# Band gaps of crystals of space group Pnma

We calculated the band gaps of 8 crystals of space group Pnma with SCAN. The calculations used VASP 6.6.1. The table gives the results. The structures come from an earlier relaxation with PBE. The mean atomic mass follows directly from the composition. It is not computed.

```
crystal  mean atomic mass (u)  band gap (eV)
GdScO3                   50.0            4.4
AgTe                    117.7            0.4
Ti2O3                    28.7            0.3
TiNiSi                   44.9            0.0
CrAs                     63.5            0.0
HfO2                     70.2            3.9
Co2Ge                    63.5            0.0
ZrPtSi                  104.8            0.0
```

For the 3 crystals that contain oxygen, the band gap averages 2.9 eV. The remaining crystals average 0.1 eV. No clear trend connects the mean atomic mass with the band gap in this set.